# Calculated volume per atom, density and formation energy of crystals that contain barium

The table below lists the volume per atom, density and formation energy of 8 crystals that contain barium, as calculated with SevenNet-0 in SevenNet 0.13.0. The mean atomic mass in the table is not a result of the calculations. It follows directly from the chemical formula.

```
crystal,structure,mean atomic mass (u),volume per atom (Å³),density (g/cm³),formation energy (eV/atom)
BaLaMn2Sb4,I4mm,109,28.823,6.288,-0.545
BaSnPbO4,Cmc2_1,75,16.808,7.441,-1.849
BaSrIrO4,I4mm,69,15.115,7.551,-1.928
BaO,rock salt,77,22.031,5.778,-2.562
BaHfTi2O6,I-42m,51,12.097,6.967,-2.944
BaTiO3,R3m,47,13.542,5.719,-3.140
BaSrZr2O6,Cmmm,50,14.963,5.587,-3.252
Ba2SrHf3O9,Cmmm,69,14.619,7.888,-3.414
```

A general tendency may be observed here: the higher the mean atomic mass, the larger, as a rule, the volume per atom. Consider, as a counterexample, BaHfTi2O6 and BaTiO3. The mean atomic mass is 51 u for BaHfTi2O6 and 47 u for BaTiO3, whereas the volume per atom is 12.097 Å³ and 13.542 Å³, so the volume per atom of BaHfTi2O6 is smaller despite its higher mean atomic mass. The volume per atom ranges from 12.097 Å³ for BaHfTi2O6 to 28.823 Å³ for BaLaMn2Sb4.

Calculations of this kind leave open whether every one of these crystals can be made, and some of them exist only on paper.